### Basal-plane phonon-limited resistivity at 300 K, volume per atom and Drude plasma energy of crystals of two elements

The table lists the basal-plane phonon-limited resistivity at 300 K, volume per atom and Drude plasma energy of 12 crystals of two elements. All values were calculated with PBEsol in the unnamed code.

| crystal | basal-plane phonon-limited resistivity at 300 K (μΩ cm) | volume per atom (Å³) | Drude plasma energy (eV) |
|---|---|---|---|
| In3Pt2 (P-3m1) | 8.38 | 19.8 | 5.234 |
| Ta2Ru (I4/mmm) | 45.81 | 16.2 | 5.790 |
| Ag3Pt (I4/mmm) | 2.55 | 16.1 | 6.553 |
| TaAl5 (R32) | 14.36 | 16.0 | 3.839 |
| W3Mo2 (I4/mmm) | 5.69 | 15.5 | 7.822 |
| AgPt2 (I4/mmm) | 13.23 | 15.5 | 6.022 |
| Al2Pt (CdI2 type) | 9.15 | 15.3 | 6.432 |
| Ta2C (CdI2 type) | 15.96 | 13.6 | 3.588 |
| IrRu5 (R32) | 7.97 | 13.4 | 7.979 |
| RhRu5 (P-6m2) | 7.68 | 13.4 | 7.915 |
| Ni3Sn (I4/mmm) | 9.54 | 12.4 | 5.083 |
| Ti2N (rutile) | 32.35 | 12.0 | 3.930 |

Where the Drude plasma energy is higher, the basal-plane phonon-limited resistivity at 300 K is usually lower. One exception concerns Ta2Ru and TaAl5. Of the two, Ta2Ru has the higher Drude plasma energy, at 5.790 eV compared with 3.839 eV. Its basal-plane phonon-limited resistivity at 300 K of 45.81 μΩ cm is nevertheless higher than the 14.36 μΩ cm found for TaAl5. The 3 crystals that contain tantalum have a mean Drude plasma energy of 4.406 eV. The remaining crystals average 6.330 eV.